### Isotopically pure lattice thermal conductivity at 300 K and mean nearest-neighbour distance computed for crystals that contain magnesium

This table holds isotopically pure lattice thermal conductivity at 300 K and mean nearest-neighbour distance for 11 crystals that contain magnesium, each obtained from PET-OMat-S calculations run in UPET.

```
crystal                lattice thermal conductivity at 300 K, single isotopes (W/(m K))  mean nearest-neighbour distance (Å)
Mg2SiO4 (spinel)                                                                   27.7                                 1.80
MgHfO3 (R3c)                                                                       10.1                                 2.04
Ba2MgWO6 (Fm-3m)                                                                    6.3                                 2.17
Ba2MgTeO6 (Fm-3m)                                                                   5.5                                 2.17
MgCd2S3 (I-4m2)                                                                    10.0                                 2.52
Mg3P2 (P-3m1)                                                                       2.4                                 2.59
MgHgSe2 (I-42d)                                                                     1.0                                 2.63
MgCdHgSe3 (P3m1)                                                                    2.1                                 2.65
LiMgAs (half-Heusler)                                                               8.8                                 2.69
NaMgP (P4/nmm)                                                                      2.1                                 2.71
BaMg2AsP (P3m1)                                                                     4.2                                 2.79
```

- As a rule, the entries with higher isotopically pure lattice thermal conductivities at 300 K show smaller mean nearest-neighbour distances.
- Compare BaMg2AsP with MgHgSe2: isotopically pure lattice thermal conductivity at 300 K 4.2 W/(m K) and 1.0 W/(m K), mean nearest-neighbour distance 2.79 Å and 2.63 Å. Here the higher isotopically pure lattice thermal conductivity at 300 K comes with the larger mean nearest-neighbour distance.
- With isotopically pure lattice thermal conductivities at 300 K of 10.1 W/(m K) and 10.0 W/(m K), MgHfO3 and MgCd2S3 are almost equal in isotopically pure lattice thermal conductivity at 300 K, while their mean nearest-neighbour distances of 2.04 Å and 2.52 Å differ clearly.